For 9 crystals that contain oxygen, the shear modulus, mean nearest-neighbour distance and maximum zone-centre phonon frequency without LO shift were calculated with PBEsol, using VASP, and are collected in the table below. The mean atomic mass is simply worked out from the formula, not obtained from the calculations.

| crystal | shear modulus (GPa) | mean nearest-neighbour distance (Å) | max. phonon at Γ, no LO shift (cm⁻¹) | mean atomic mass (u) |
|---|---|---|---|---|
| AgIO4 (I4_1/a) | 12.6 | 1.925 | 722.4 | 50 |
| Lu2Hf2O7 (Fd-3m) | 103.3 | 2.095 | 809.5 | 74 |
| HfSnO4 (Cmmm) | 97.2 | 2.073 | 769.2 | 60 |
| Ni3O2 (R-3m) | 20.1 | 1.768 | 697.1 | 42 |
| Y3AlO6 (R3) | 70.7 | 2.031 | 642.3 | 39 |
| InCuO (P4_322) | 3.1 | 1.994 | 590.1 | 65 |
| La2MgSiO6 (R-3) | 59.0 | 1.954 | 758.7 | 43 |
| NbAl2SbO8 (Cm) | 75.9 | 1.860 | 934.0 | 33 |
| MgZn5O6 (R3) | 40.5 | 1.971 | 536.5 | 37 |

Crystals with a higher shear modulus tend to have a higher maximum zone-centre phonon frequency without LO shift as well, though not without exception. Not every pair follows the tendency. Y3AlO6 has the higher shear modulus (70.7 GPa, compared with 12.6 GPa for AgIO4), yet its maximum zone-centre phonon frequency without LO shift is lower (642.3 cm⁻¹, compared with 722.4 cm⁻¹). The shear modulus ranges from 3.1 GPa for InCuO to 103.3 GPa for Lu2Hf2O7.